**Calculated band gap and effective hole mass of sheets that contain selenium**

Listed are 10 sheets that contain selenium with their band gap and effective hole mass, each calculated with r2SCAN in VASP. The calculations start from structures relaxed earlier with r2SCAN+D3(BJ).

```
crystal             form  band gap (eV)  hole mass (mₑ)
Bi2Te2Se        3 layers           0.71           1.158
MoTeSe          2 layers           0.74           1.611
ZrHfSe2S2       2 layers           0.98           0.232
ZrSeS           2 layers           0.98           0.239
GaInTeSe        3 layers           1.00           2.009
ZrHf2Se2S4      2 layers           1.17           0.243
MoSe2           3 layers           1.17           1.010
Sn3Se4S2    single layer           1.24           0.405
Sn2SeS3     single layer           1.45           0.472
InSe            4 layers           1.67           0.942
```

No crystal in the table exceeds the band gap of InSe (1.67 eV), and none falls below that of Bi2Te2Se (0.71 eV). Across these crystals, the band gap gives no clear indication of the effective hole mass. The 3 crystals that contain tellurium have a mean band gap of 0.82 eV, the others one of 1.24 eV.